Computed electron affinity, ionisation energy and minimum direct gap of films that contain tellurium

The table below contains 13 films that contain tellurium. For each of them it gives the electron affinity, ionisation energy and minimum direct gap, which were calculated with HSE06@PBE using GPAW 26.7.0. Structural relaxation was done beforehand with PBE, and the values here were calculated on those structures.

| crystal | crystal structure | film | electron affinity (eV) | ionisation energy (eV) | minimum direct gap (eV) |
|---|---|---|---|---|---|
| HgTe(10-10) | P3_121 | 10.9 Å | 4.04 | 5.5 | 1.473 |
| CdTe(11-20) | wurtzite | 14.0 Å | 3.87 | 5.8 | 1.910 |
| GeSn2Te2Se(010) | P2_1/m | 4.3 Å | 3.69 | 5.0 | 1.347 |
| Cd5Te3Se2(110) | – | 12 Å, Se at the surface | 4.26 | 5.8 | 1.574 |
| Pb3TeSeS(010) | Imm2 | 12.6 Å | 3.32 | 4.9 | 1.555 |
| Pb2TeS(110) | P4/mmm | 9.5 Å | 4.00 | 4.6 | 0.610 |
| MgCd2Te3(11-20) | P3m1 | 7.0 Å | 3.47 | 5.9 | 2.403 |
| BaTe(110) | rock salt | 22.6 Å | 2.45 | 4.4 | 2.023 |
| BeCdHgTe3(11-20) | P3m1 | 6.7 Å | 3.69 | 5.7 | 1.975 |
| Zn2TeSe(11-20) | R3m | 4.2 Å | 3.02 | 6.2 | 3.206 |
| ZnCdHgTe3(010) | Cm | 4.6 Å | 3.31 | 5.7 | 2.437 |
| MgTe(110) | zinc blende | 11.5 Å | 3.06 | 6.3 | 3.206 |
| Zn2TeS(11-20) | R3m | 4.1 Å | 2.90 | 6.4 | 3.524 |

The highest ionisation energy in the table belongs to Zn2TeS(11-20), at 6.4 eV. The lowest belongs to BaTe(110), at 4.4 eV. The minimum direct gap and the ionisation energy tend to go together in this table: a larger minimum direct gap usually comes with a higher ionisation energy. Compare BaTe(110) with HgTe(10-10). Although BaTe(110) has the larger minimum direct gap (2.023 eV, against 1.473 eV for HgTe(10-10)), its ionisation energy of 4.4 eV is lower than the 5.5 eV of HgTe(10-10).